Listed are 6 crystals with the half-Heusler structure that contain chlorine with their lattice parameter a, density and band gap, as calculated by PBE in GPAW 26.7.0. The column of mean atomic mass is derived from the chemical formula alone.

```
crystal  a (Å)  mean atomic mass (u)  density (g/cm³)  band gap (eV)
CuClF     5.64                    39              4.4            0.0
BaICl     7.95                   100              4.0            4.5
PbClF     6.61                    87              6.0            3.8
MnClF     5.83                    36              3.7            2.3
SrICl     7.62                    83              3.8            4.3
PbICl     7.55                   123              5.7            2.4
```

- Crystals with a larger lattice parameter a tend to have a larger band gap as well, though not without exceptions.
- The tendency does not hold for PbICl compared with PbClF. With lattice parameter a values of 7.55 Å and 6.61 Å, their band gaps are 2.4 eV and 3.8 eV, so the band gap of PbICl is smaller.
- A similar lattice parameter a does not imply a similar band gap: SrICl and PbICl, with 7.62 Å and 7.55 Å, have a band gap of 4.3 eV and 2.4 eV, respectively.